The change in volume per atom, substitution energy and distance to the site's neighbours of 10 niobium-doped crystals are listed in the table below. All values were calculated with r2SCAN in VASP.

```
crystal	crystal structure	defect	change in volume (%)	substitution energy (eV)	mean distance to neighbours (Å)
ScIr2	cubic Laves	Nb-doped, cell of 24 atoms	-0.472	1.9	3.0570
ZrZn2	cubic Laves	Nb-doped, cell of 24 atoms	-1.320	0.5	3.0326
TaAl3	Cmmm	Nb-doped, cell of 36 atoms	0.054	-0.3	2.8436
TaAs	I4_1md	Nb-doped, cell of 36 atoms	0.057	-0.4	2.6198
TaCo6W	P4/mmm	Nb-doped, cell of 32 atoms	0.410	-0.6	2.5406
TaP	I4_1md	Nb-doped, cell of 36 atoms	0.070	-0.2	2.5346
ZrB2	P6/mmm	Nb-doped, cell of 24 atoms	-1.440	0.9	2.5178
TiMoN2	P6_3/mmc	Nb-doped, cell of 32 atoms	0.633	-1.7	2.1668
WMoO6	P4/nmm	Nb-doped, cell of 32 atoms	1.100	-0.9	1.9225
YVO4	I4_1/amd	Nb-doped, cell of 36 atoms	1.582	-0.3	1.8345
```

The substitution energy is highest for Nb-doped ScIr2 (1.9 eV) and lowest for Nb-doped TiMoN2 (−1.7 eV). In most cases, the change in volume per atom is smaller where the substitution energy is higher. Counter to the trend, Nb-doped YVO4 shows a change in volume per atom of 1.582 %, which is larger than the 0.410 % found for Nb-doped TaCo6W, even though Nb-doped YVO4 has the higher substitution energy (−0.3 eV against −0.6 eV). All defects considered are neutral. Their energies are given for atoms exchanged with the pure elements.